Results for crystals that contain carbon: density of states near the Fermi level and density

So far I have finished 8 crystals that contain carbon. The table shows their density of states near the Fermi level and density, all calculated with LDA in VASP 6.6.1.

```
crystal    structure  DOS within 0.2 eV of the Fermi level (states/eV per atom)  density (g/cm³)
TiTa2CN2        Amm2                                                       0.49             11.2
TaNb2CN2       P-3m1                                                       0.43             10.5
Ti2VC2N         I4mm                                                       0.42              5.6
TaNbCN           R3m                                                       0.30             11.7
HfTaC2          R-3m                                                       0.27             14.0
Hf3Nb2C5        R-3m                                                       0.25             11.3
ZrTi2C3         Immm                                                       0.15              5.8
Si2Ge2PbC       Imm2                                                       0.03              6.0
```

I find the highest density for HfTaC2, at 14.0 g/cm³, and the lowest density for Ti2VC2N, at 5.6 g/cm³. Knowing the density of a crystal here tells me little about its density of states near the Fermi level. Although TiTa2CN2 (11.2 g/cm³) and Hf3Nb2C5 (11.3 g/cm³) are nearly equal in density, they differ clearly in density of states near the Fermi level, with 0.49 states/eV per atom and 0.25 states/eV per atom respectively. The 4 crystals that contain tantalum have a mean density of 11.8 g/cm³, while the others average 7.2 g/cm³.

I expect the volumes to be slightly too small, as is usual for LDA, and the densities correspondingly slightly too high.